This table gathers calculated values of transverse speed of sound, elastic constant C12, longitudinal speed of sound and elastic constant C11 for 11 crystals that contain tin. The calculations used MACE-MPA-0 and were run in MACE 0.3.16.

```
crystal	structure	transverse speed of sound (km/s)	C12 (GPa)	longitudinal speed of sound (km/s)	C11 (GPa)
InCuGeSnO6	R3	2.68	132.24	5.4	265.25
InCu6Sn	P4/mmm	2.10	92.91	4.3	147.25
Si6GeSnC6	R3m	4.45	89.99	8.0	281.47
MgSnO3	cubic perovskite	4.08	89.83	7.5	312.20
BaSnTeO2	P4/mmm	1.98	82.15	3.9	123.63
NaLaSn2O6	P4/mmm	3.52	75.97	6.5	280.19
Si3Sn	R-3m	2.94	60.27	5.6	120.40
MgSnAs2	I-42d	1.95	47.59	4.2	68.63
MoSn2	P6_222	2.31	43.95	4.2	141.30
MnSnSe3	R3	1.73	25.38	3.1	65.73
SnPb4Te3S2	R-3m	1.70	24.99	3.1	70.05
```

Crystals with a higher longitudinal speed of sound tend to have a higher transverse speed of sound as well. An exception appears for InCu6Sn and MoSn2, where InCu6Sn has the higher longitudinal speed of sound (4.3 km/s against 4.2 km/s) but a lower transverse speed of sound (2.10 km/s against 2.31 km/s). At the two ends of the transverse speed of sound range sit Si6GeSnC6, with 4.45 km/s, and SnPb4Te3S2, with 1.70 km/s.